# Table of mean nearest-neighbour distance and density, crystals that contain tungsten

Calculation setup: PBEsol, code Quantum ESPRESSO. The table gives mean nearest-neighbour distance and density for 11 crystals that contain tungsten. Unlike the other columns, mean atomic mass follows from the formula and was not calculated.

\begin{tabular}{lrrrr}
\hline
crystal & structure & mean atomic mass (u) & mean nearest-neighbour distance (Å) & density (g/cm³) \\
\hline
CoNiPtW & Pmmm & 124.1 & 2.56 & 16.3 \\
Ta4W4SiCN4 & C222 & 111.1 & 2.11 & 15.0 \\
Ta6WC7 & C2/m & 96.7 & 2.20 & 14.8 \\
W3PN2 & R32 & 101.8 & 2.18 & 14.4 \\
ZrWN2 & R-3m & 75.8 & 2.19 & 11.7 \\
WMo3N2 & Imm2 & 83.3 & 2.09 & 11.7 \\
ZrWN2 & P-6 & 75.8 & 2.09 & 10.9 \\
HfWO4 & I4\_1md & 71.1 & 2.00 & 10.0 \\
NbWSe4 & Cmmm & 98.8 & 2.50 & 7.6 \\
Al2W2SO7 & Imm2 & 47.1 & 1.88 & 7.1 \\
Li4WO4 & I4/m & 30.6 & 1.91 & 4.9 \\
\hline
\end{tabular}

Mean nearest-neighbour distance ranges from 1.88 Å for Al2W2SO7 to 2.56 Å for CoNiPtW. There is a positive tendency between mean atomic mass and mean nearest-neighbour distance. Where the mean atomic mass is higher, the mean nearest-neighbour distance is mostly larger too. The tendency breaks for Ta4W4SiCN4 and Ta6WC7. Although the mean atomic mass of Ta4W4SiCN4 (111.1 u) is higher than that of Ta6WC7 (96.7 u), the mean nearest-neighbour distance of Ta4W4SiCN4 (2.11 Å) is smaller than that of Ta6WC7 (2.20 Å).